## Results for crystals of space group P3m1 that contain sulfur: band gaps

This section turns to 8 crystals of space group P3m1 that contain sulfur, whose band gaps were computed with rSCAN as implemented in GPAW 26.7.0 and are listed in the table that follows. The geometries were not relaxed anew here, but taken from an earlier relaxation with r2SCAN. It should be kept in mind that the mean atomic mass is determined by the formula and is not an outcome of the calculations.

| crystal | band gap (eV) | mean atomic mass (u) |
|---|---|---|
| YAgS2 | 2.478 | 65.2 |
| CdZnS2 | 1.752 | 60.5 |
| CdPbS2 | 1.423 | 95.9 |
| Zn3TeS2 | 0.736 | 64.6 |
| Cs2Ta2Se3S3 | 0.410 | 96.1 |
| Cd3TeS2 | 0.274 | 88.2 |
| Hg3TeS2 | 0.000 | 132.2 |
| CdHgTeS | 0.000 | 118.2 |

Each step down the group in the series Zn3TeS2 0.736 eV, Cd3TeS2 0.274 eV, Hg3TeS2 0.000 eV brings a decrease in the band gap. Looking across the table, the mean atomic mass is mostly lower where the band gap is larger, even if this does not hold for every pair of crystals. YAgS2 runs against this tendency: its band gap of 2.478 eV is larger than that of CdZnS2 (1.752 eV), yet its mean atomic mass, 65.2 u, is higher than the 60.5 u found for CdZnS2. The 4 crystals that contain tellurium have a mean band gap of 0.253 eV, while the remaining ones have a mean of 1.516 eV.